# Crystals that contain rubidium: band gaps

The table lists the band gaps of 14 crystals that contain rubidium, calculated with PBEsol+D3(BJ) in GPAW. Structures had been relaxed with r2SCAN before these calculations. Mean atomic mass is derived from composition and is not a calculated result.

| crystal | structure | band gap (eV) | mean atomic mass (u) |
|---|---|---|---|
| Rb4Au7Sn2 | R-3m | 0.000 | 150.6 |
| Rb3SbBr6 | Fm-3m | 2.772 | 85.8 |
| RbZn4As3 | P4/mmm | 0.000 | 71.5 |
| Rb2SiF6 | Fm-3m | 7.306 | 34.8 |
| RbSe3Br | R3m | 0.970 | 80.5 |
| RbBrO3 | R3m | 3.843 | 42.7 |
| RbS3Br | R3m | 1.590 | 52.3 |
| RbN3 | P4/mmm | 3.839 | 31.9 |
| Rb2Au2I3Cl3 | P1 | 0.357 | 105.2 |
| Cs2Rb2Au7Sn2 | R3m | 0.000 | 157.9 |
| CsRbAl2As2O7 | Imm2 | 3.670 | 41.1 |
| CsRbLiInCl6 | R3m | 3.273 | 55.3 |
| CsRb3Li2In2Cl12 | R3m | 3.274 | 52.9 |
| Rb2LiInCl6 | R-3m | 3.289 | 50.5 |

Band gap and mean atomic mass tend to run opposite ways: a larger band gap mostly means a lower mean atomic mass. The tendency fails for Rb3SbBr6 compared with RbZn4As3: band gap 2.772 eV against 0.000 eV, yet mean atomic mass 85.8 u against 71.5 u, so its mean atomic mass is higher despite its larger band gap. Another exception concerns CsRbLiInCl6, whose band gap of 3.273 eV is larger than the 1.590 eV of RbS3Br, but whose mean atomic mass of 55.3 u is higher than the 52.3 u of RbS3Br. Whether each of these crystals can be made is not settled by such calculations, and some are known only on paper.